### Point defects in crystals that contain tellurium: distance to the site's neighbours, maximum gap near the Fermi level and substitution energy

The unnamed code was used to calculate distance to the site's neighbours, maximum gap near the Fermi level and substitution energy at the PBEsol level for 16 point defects in crystals that contain tellurium, and the table reports the values obtained.

| crystal | crystal structure | defect | mean distance to neighbours (Å) | max. gap near the Fermi level (eV) | substitution energy (eV) |
|---|---|---|---|---|---|
| ZnCd3Te2S2 | Cmm2 | Cu-doped, cell of 32 atoms | 2.43 | 0.4 | 1.3 |
| KInTe2 | I4/mcm | Zn-doped, cell of 32 atoms | 2.69 | 1.0 | 0.9 |
| Mg3TeO6 | R-3 | N-doped, cell of 40 atoms | 2.11 | 2.0 | 5.3 |
| CdTe | wurtzite | Ge-doped, cell of 36 atoms | 2.61 | 0.4 | 2.8 |
| TaCu3Te4 | P-43m | Bi-doped, cell of 32 atoms | 2.69 | 0.8 | 1.7 |
| BaYAgTe3 | Cmcm | Cs-doped, cell of 36 atoms | 3.69 | 0.6 | 2.1 |
| WTeSe | – | Sb-doped, sheet, cell of 36 atoms | 2.82 | 0.3 | 3.5 |
| Zn4BeTe2Se3 | Imm2 | Li-doped, cell of 30 atoms | 2.56 | 1.2 | -0.3 |
| MgZn5Te3S3 | Pm | Li-doped, cell of 24 atoms | 2.53 | 0.7 | -0.3 |
| Ga2Te3 | I4_1md | Si-doped, cell of 30 atoms | 2.58 | 0.5 | 1.4 |
| Pb5TeSeS3 | R3m | In-doped, cell of 40 atoms | 2.75 | 0.2 | 0.6 |
| BeTe | wurtzite | Bi-doped, cell of 36 atoms | 2.47 | 1.8 | 2.3 |
| Zn3Cd3TeSe5 | P3m1 | Cl-doped, cell of 36 atoms | 2.78 | 0.3 | 0.8 |
| Mg2Zn4Te3S3 | Cm | Ga-doped, cell of 36 atoms | 2.52 | 0.8 | 1.1 |
| InTe | – | Cd-doped, sheet, cell of 36 atoms | 2.79 | 1.2 | 0.7 |
| ZnTe | zinc blende | P-doped, cell of 32 atoms | 2.76 | 1.1 | 3.4 |

No clear relation between substitution energy and maximum gap near the Fermi level is seen in this table. For the subset of 4 crystals that contain sulfur, the average substitution energy is 0.7 eV. The complementary subset averages 2.0 eV. Defect energies are for neutral defects and for atoms exchanged with the pure elements.